Calculated mean nearest-neighbour distance and elastic constant C33 of crystals of space group R3m

Calculations with PBE in VASP provided the mean nearest-neighbour distance and elastic constant C33 of the 10 crystals of space group R3m listed here.

```
crystal      mean nearest-neighbour distance (Å)  C33 (GPa)
Bi3Sb5                                    2.9839      35.29
Ga2In3Sb4As                               2.7046      81.96
CaMgTeSe                                  2.9135      83.67
Cu3AuSO                                   1.9519      87.19
ZnCd3SeS3                                 2.4669      92.91
Ga5SbAs4                                  2.5038     120.14
ZnBe3Te3S                                 2.3223     120.93
InBSbAs                                   2.3234     152.18
Al5As2P3                                  2.4063     152.24
ZnGeN2                                    1.8922     289.76
```

In general, the mean nearest-neighbour distance is smaller where the elastic constant C33 is higher. Al5As2P3 does not follow this tendency: its elastic constant C33 is higher than that of Cu3AuSO (152.24 GPa compared with 87.19 GPa), yet its mean nearest-neighbour distance is larger (2.4063 Å compared with 1.9519 Å). Crystals that contain zinc, 3 in this table, reach a mean elastic constant C33 of 167.87 GPa. The remaining crystals have a mean of 101.81 GPa.